Crystals of four elements: volume per atom, density and formation energy

The table below gives the volume per atom, density and formation energy of 13 crystals of four elements, calculated with PBE in CP2K. Mean atomic masses are included for reference. They are fixed by the composition and do not come from the calculations. The densities are probably slightly low, since PBE usually gives volumes somewhat larger than measured.

\begin{tabular}{lrrrrr}
\hline
crystal & structure & volume per atom (Å³) & density (g/cm³) & formation energy (eV/atom) & mean atomic mass (u) \\
\hline
AlIn3Sb2As2 & Fmm2 & 31.541 & 5.03 & -0.2037 & 95.6 \\
Al3Ga2InSb6 & P1 & 31.249 & 4.72 & -0.1593 & 88.8 \\
Al2Ga2Sb3P & P-4m2 & 27.842 & 4.40 & -0.1906 & 73.7 \\
Al3In2SbAs4 & Cm & 27.238 & 4.46 & -0.3367 & 73.2 \\
In2BSb2P & Imm2 & 26.650 & 5.35 & 0.2754 & 85.8 \\
TaNb3Bi2As2 & Cm & 20.642 & 10.33 & -0.1024 & 128.4 \\
TaGeSnC & Pmm2 & 20.281 & 7.87 & 0.5888 & 96.1 \\
Mg2Cd2AgAu & P-6m2 & 20.203 & 7.92 & -0.2146 & 96.4 \\
Ti2NbVSi4 & Pmm2 & 14.686 & 4.97 & -0.3958 & 44.0 \\
CrW2TeO12 & Pm & 14.430 & 5.32 & -1.4957 & 46.2 \\
NbAlPb2O6 & P4/mmm & 12.693 & 8.25 & -2.1123 & 63.0 \\
Hf3VCN3 & Amm2 & 11.152 & 11.92 & -1.5303 & 80.1 \\
HfTi2TaN4 & I-4m2 & 10.380 & 10.22 & -1.6485 & 63.9 \\
\hline
\end{tabular}

The highest formation energy in the table belongs to TaGeSnC (0.5888 eV/atom). The lowest formation energy belongs to NbAlPb2O6 (-2.1123 eV/atom). Taken as a whole, the table suggests that a higher mean atomic mass usually accompanies a higher formation energy. An exception is In2BSb2P compared with Mg2Cd2AgAu: although the formation energy of In2BSb2P is higher (0.2754 eV/atom against -0.2146 eV/atom), its mean atomic mass is lower (85.8 u against 96.4 u).